# Density and lattice parameter c of crystals of space group Pnma that contain phosphorus

We collect here the density and lattice parameter c of 8 crystals of space group Pnma that contain phosphorus. CHGNet 0.3.0 calculations in the chgnet package provide every value.

| crystal | density (g/cm³) | c (Å) |
|---|---|---|
| NbMnP | 7.519 | 7.2044 |
| HfCoP | 10.880 | 7.0349 |
| FeCoP | 7.489 | 6.6562 |
| MnCoP | 7.147 | 6.6020 |
| CrCoP | 6.986 | 6.5632 |
| FeP | 6.350 | 5.8583 |
| MnP | 5.996 | 5.7779 |
| NaMnPO4 | 3.317 | 5.0362 |

The density and the lattice parameter c mostly rise together in this table. Compare HfCoP with NbMnP: the density of HfCoP, 10.880 g/cm³, exceeds that of NbMnP, 7.519 g/cm³, yet the lattice parameter c of HfCoP, 7.0349 Å, is smaller than the 7.2044 Å of NbMnP. HfCoP has the highest density in the table, 10.880 g/cm³, and NaMnPO4 the lowest, 3.317 g/cm³.